## Table of mean nearest-neighbour distance and density for crystals of space group C222

For 9 crystals of space group C222, the table gives the mean nearest-neighbour distance and density as calculated with PET-OMat-S in UPET. Only the mean atomic mass comes from the formula. It is not an outcome of the calculations.

| crystal | mean atomic mass (u) | mean nearest-neighbour distance (Å) | density (g/cm³) |
|---|---|---|---|
| TiSn3O8 | 44.33 | 2.021 | 5.4 |
| AuPdSn8 | 125.31 | 2.847 | 8.1 |
| Al3AsP2 | 36.30 | 2.404 | 2.8 |
| AuPdBi8 | 197.52 | 2.974 | 11.1 |
| CuPdSn8 | 111.96 | 2.809 | 7.4 |
| V2Zn5Al | 56.97 | 2.702 | 6.4 |
| AgPdSn8 | 116.40 | 2.843 | 7.5 |
| TiCr2Ge6 | 65.29 | 2.579 | 7.3 |
| MgZn4CdSe2S4 | 57.03 | 2.421 | 4.2 |

Crystals with a higher mean atomic mass tend to have a larger mean nearest-neighbour distance as well, though not without exception. The tendency does not hold for TiSn3O8 and Al3AsP2. Although TiSn3O8 has a higher mean atomic mass (44.33 u, compared with 36.30 u), its mean nearest-neighbour distance is smaller: 2.021 Å against 2.404 Å. No crystal here exceeds AuPdBi8 in mean nearest-neighbour distance, and none falls below TiSn3O8. The series CuPdSn8 2.809 Å, AgPdSn8 2.843 Å, AuPdSn8 2.847 Å replaces one element by the next one down its group, and each replacement raises the mean nearest-neighbour distance.